What follows is a table of 10 crystals that contain boron. For each, the elastic constant C12 and Poisson's ratio come from calculations with PBEsol, carried out in VASP.

| crystal | C12 (GPa) | Poisson's ratio |
|---|---|---|
| B5As2P3 (R3m) | 61 | 0.14 |
| Mg3TiB8 (P6/mmm) | 57 | 0.17 |
| GaBN2 (P3m1) | 163 | 0.26 |
| BBiO4 (I-4) | 7 | 0.32 |
| AlBSbAs (R3m) | 42 | 0.23 |
| Ga4B2Sb3As3 (P3m1) | 51 | 0.29 |
| B2SeC (I-42d) | 74 | 0.15 |
| InBPN (R3m) | 69 | 0.26 |
| Zn2AgBO4 (I-42m) | 161 | 0.37 |
| MoB3 (R-3m) | 111 | 0.18 |

Knowing the elastic constant C12 of a crystal here tells us little about its Poisson's ratio. Compare GaBN2 and Zn2AgBO4. Their elastic constant C12 hardly differs, at 163 GPa and 161 GPa, while their Poisson's ratio is clearly apart, at 0.26 and 0.37. The highest elastic constant C12 belongs to GaBN2 (163 GPa), while BBiO4 has the lowest (7 GPa).